Density, mean nearest-neighbour distance and formation energy, crystals of four elements

10 crystals of four elements. Columns: density, mean nearest-neighbour distance and formation energy. Values calculated with PBE, run in GPAW. The mean atomic mass needs no calculation and is given from the formula.

```
crystal     structure  density (g/cm³)  mean atomic mass (u)  mean nearest-neighbour distance (Å)  formation energy (eV/atom)
ScAlCO         P6_3mc             3.52                  25.0                                 1.97                      −1.738
Si3GeSnC3        Pmm2             4.67                  39.0                                 2.03                       0.182
ZrHfGe2O8          P2             5.96                  45.2                                 1.94                      −2.434
Ba2NbRuO6      P4/mmm             6.88                  56.5                                 2.17                      −2.365
MgCdSeS           R3m             3.91                  61.9                                 2.52                      −0.975
CaZrPd6Si4     P6/mmm             7.26                  73.5                                 2.60                      −0.594
Mn2In8NiCu       P422             7.86                  95.9                                 2.77                       0.008
NiPd2IrGe2      P-4m2            11.32                 101.5                                 2.45                      −0.390
YPbPSe         P4/mmm             6.48                 101.5                                 2.96                      −1.001
NiAu2PdSn4      P-3m1            10.17                 129.2                                 2.71                      −0.293
```

Of all entries, YPbPSe has the largest mean nearest-neighbour distance and ZrHfGe2O8 the smallest (2.96 Å and 1.94 Å). Where the mean atomic mass is higher, the mean nearest-neighbour distance is mostly larger too. NiPd2IrGe2 and CaZrPd6Si4 go against the trend. Mean atomic mass: 101.5 u and 73.5 u. Mean nearest-neighbour distance: 2.45 Å and 2.60 Å, so the mean nearest-neighbour distance of NiPd2IrGe2 is smaller. Volumes from PBE tend to be slightly larger than measured ones, which makes the densities slightly too low.